**Table of outward shift of the neighbours and defect formation energy for point defects in crystals that contain zirconium**

Below are 9 point defects in crystals that contain zirconium with their outward shift of the neighbours and defect formation energy. The values come from MACE-MPA-0 calculations run in MACE.

```
crystal    crystal structure                                               defect  mean outward shift of neighbours (Å)  defect formation energy (eV)
Zr2Hf2C3N                R3m                    C-on-N antisite, cell of 32 atoms                                 -0.01                          1.77
ZrW2             cubic Laves                          W vacancy, cell of 23 atoms                                  0.01                          3.34
LiYZrHf                 P3m1                  Li-on-Zr antisite, cell of 36 atoms                                 -0.02                          0.85
ZrHfO4                 P-4m2           O vacancy (next to 2 Zr), cell of 23 atoms                                  0.04                          5.68
ZrWSi                  P-62m  Si vacancy (next to 3 W and 6 Zr), cell of 26 atoms                                  0.00                          3.91
Zr3HfO8                 Amm2           Zr vacancy (site 2 of 2), cell of 23 atoms                                  0.36                         15.27
NaLaZr2O6               Imm2                  Na-on-La antisite, cell of 40 atoms                                  0.09                          6.19
ZrTiN2                P4/mmm                         Ti vacancy, cell of 31 atoms                                  0.11                          2.52
ZrCo2Si2              I4/mmm                         Co vacancy, cell of 24 atoms                                 -0.18                          1.68
```

Where the outward shift of the neighbours is larger, the defect formation energy is mostly higher too. The Ti vacancy in ZrTiN2 and the O vacancy in ZrHfO4 go against this. Although the Ti vacancy in ZrTiN2 has the larger outward shift of the neighbours of the two (0.11 Å and 0.04 Å), its defect formation energy of 2.52 eV is lower than the 5.68 eV of the O vacancy in ZrHfO4. The mean defect formation energy is 9.05 eV for the 3 crystals that contain oxygen and 2.35 eV for all others. The defect formation energy is highest for the Zr vacancy in Zr3HfO8, at 15.27 eV, and lowest for the Li-on-Zr antisite in LiYZrHf, at 0.85 eV. Defect energies are for neutral defects, with atoms exchanged with the pure elements.